### Computed density and mean nearest-neighbour distance for crystals that contain molybdenum

I calculated the density and mean nearest-neighbour distance of 20 crystals that contain molybdenum with MACE-MPA-0 in MACE 0.3.16 and list the results in the table below. Note on the mass column: these values follow from the formulas and were not computed.

| crystal | mean atomic mass (u) | density (g/cm³) | mean nearest-neighbour distance (Å) |
|---|---|---|---|
| HfTi2MoO8 (C2/m) | 41.51 | 5.933 | 2.00 |
| Ta2WMoN4 (Pmm2) | 87.21 | 13.951 | 2.19 |
| NbMoN2 (Pmm2) | 54.22 | 8.603 | 2.20 |
| Nb2Mo2CN3 (P3m1) | 53.97 | 8.406 | 2.20 |
| Nb2MoCN2 (P-6m2) | 53.63 | 8.197 | 2.21 |
| Ti2NiMoSi4 (Pm) | 45.34 | 5.356 | 2.37 |
| Ti2MoSi6 (C222) | 40.02 | 4.801 | 2.55 |
| Cu5Mo (R-3c) | 68.95 | 9.035 | 2.57 |
| NbMoAs4 (P2/c) | 81.42 | 7.706 | 2.58 |
| MnMo2Si (Heusler) | 68.73 | 8.515 | 2.59 |
| W2MoSi6 (C2/m) | 70.24 | 8.621 | 2.61 |
| MoSiGe (Cm) | 65.55 | 7.505 | 2.61 |
| Al7Pt3WMo (P312) | 87.83 | 9.683 | 2.67 |
| TiAl2Mo (Pmmm) | 49.45 | 5.297 | 2.68 |
| WMo5 (C2/m) | 110.60 | 11.675 | 2.73 |
| NbW2Mo2 (Fmm2) | 130.50 | 13.281 | 2.73 |
| TaW5Mo2 (Pm) | 161.51 | 16.536 | 2.73 |
| Nb2WMo2 (Fmm2) | 112.31 | 11.156 | 2.74 |
| TaMo (R-3m) | 138.45 | 13.438 | 2.74 |
| W6Mo (C2/m) | 171.28 | 17.815 | 2.74 |

I find a similar mean nearest-neighbour distance for WMo5 and W6Mo, 2.73 Å against 2.74 Å, while the mean atomic mass separates them clearly, 110.60 u against 171.28 u. Crystals with a larger mean nearest-neighbour distance tend to have a higher mean atomic mass as well. An exception is found for TiAl2Mo and Ta2WMoN4: the mean nearest-neighbour distance of TiAl2Mo is larger (2.68 Å against 2.19 Å), yet its mean atomic mass is lower (49.45 u against 87.21 u).